# Point defects in crystals that contain oxygen, density of states near the Fermi level and outward shift of the neighbours

I calculated the density of states near the Fermi level and outward shift of the neighbours of 11 point defects in crystals that contain oxygen with r2SCAN in the unnamed plane-wave code, and the table below lists the results.

| crystal | crystal structure | defect | DOS within 0.4 eV of the Fermi level (states/eV per atom) | mean outward shift of neighbours (Å) |
|---|---|---|---|---|
| NbV3O8 | Cmmm | O vacancy (site 2 of 3), cell of 23 atoms | 0.295 | 0.2 |
| Ba2LuCu3O6 | P4/mmm | Cu vacancy (4-fold site), cell of 47 atoms | 0.417 | 0.1 |
| RuO2 | rutile | O vacancy, cell of 23 atoms | 0.613 | 0.0 |
| Ba2TiNbO6 | P4/mmm | Ti-on-Ba antisite, cell of 30 atoms | 0.270 | 0.0 |
| SrCu2O3 | Cmmm | O vacancy (6-fold site), cell of 35 atoms | 0.321 | 0.0 |
| Ba3FeBi2O9 | P-3m1 | O vacancy (next to 1 Fe), cell of 29 atoms | 0.064 | 0.0 |
| NaTiO2 | R3m | O vacancy (3-fold site), cell of 27 atoms | 0.455 | -0.1 |
| InCu3O2 | R-3m | In vacancy, cell of 23 atoms | 0.167 | -0.1 |
| IrO2 | P4_2/mnm | O vacancy, cell of 23 atoms | 0.465 | -0.1 |
| CuO | P4_2/mmc | O vacancy, cell of 31 atoms | 0.558 | -0.1 |
| AuO | C2/c | O vacancy, cell of 31 atoms | 0.173 | -0.3 |

The O vacancy in RuO2 has the highest density of states near the Fermi level in the table (0.613 states/eV per atom), and the O vacancy in Ba3FeBi2O9 has the lowest density of states near the Fermi level (0.064 states/eV per atom). I find no clear relation between the outward shift of the neighbours and the density of states near the Fermi level in this table.